# Calculated bulk modulus and band gap for crystals that contain bismuth

We calculate the bulk modulus and band gap of 6 crystals that contain bismuth with PBE in Quantum ESPRESSO 7.5 and collect the values in the table below.

```
crystal               bulk modulus (GPa)  band gap (eV)
LaBi3 (Cu3Au type)                    52            0.0
Y2BiSb (P4/mmm)                       57            0.0
V2MnCoBi2 (R3m)                      133            0.3
YNiBi (half-Heusler)                  80            0.2
La2AlBiO6 (R-3)                      118            2.0
Au2Bi (cubic Laves)                  103            0.0
```

Crystals with a larger band gap mostly have a higher bulk modulus as well. Compare YNiBi with Au2Bi: YNiBi has the larger band gap (0.2 eV versus 0.0 eV) but the lower bulk modulus (80 GPa versus 103 GPa).